### Electron affinity and minimum direct gap for films that contain oxygen

The table below lists the electron affinity and minimum direct gap of 13 films that contain oxygen, calculated at the LDA level with VASP 6.6.1. The geometries used here are those obtained from an earlier relaxation with PBE.

```
crystal         crystal structure    film  electron affinity (eV)  minimum direct gap (eV)
MgSnO3(11-20)                 R-3  10.7 Å                    5.90                     1.18
NaAuO2(100)                  C2/m  11.9 Å                    5.10                     1.20
NbVO5(010)                     Cm   9.3 Å                    5.47                     1.75
SiGeO4(010)                  Cmmm  12.4 Å                    6.10                     2.05
ZrHf3O8(010)                 Cmmm  10.4 Å                    4.71                     2.67
AlGaO3(100)                  C2/m  11.9 Å                    4.47                     3.02
LiGeBO4(100)                  I-4  11.4 Å                    4.21                     3.38
ScAlO3(11-20)                 R3c   5.1 Å                    3.04                     3.75
LaNbO4(001)                I4_1/a   8.8 Å                    3.43                     3.87
KCaCO3F(11-20)              P-6m2   5.2 Å                    2.03                     3.90
ZrSiO4(001)                I4_1/a   5.3 Å                    3.68                     4.03
CO2(100)                 P4_12_12   6.1 Å                    4.82                     4.91
SiO2(100)                P4_32_12   7.6 Å                    2.97                     5.37
```

At the top of the range for electron affinity is SiGeO4(010), with 6.10 eV. At the bottom is KCaCO3F(11-20), with 2.03 eV. Crystals whose minimum direct gap is larger mostly show a smaller electron affinity.

Compare CO2(100) with ScAlO3(11-20): minimum direct gap 4.91 eV against 3.75 eV, electron affinity 4.82 eV against 3.04 eV. Here the larger minimum direct gap comes with a larger electron affinity, contrary to the tendency. SiGeO4(010) and NaAuO2(100) should be flagged as well. In spite of the larger minimum direct gap of SiGeO4(010) (2.05 eV, compared with 1.20 eV for NaAuO2(100)), the electron affinity of SiGeO4(010) is larger, at 6.10 eV against 5.10 eV.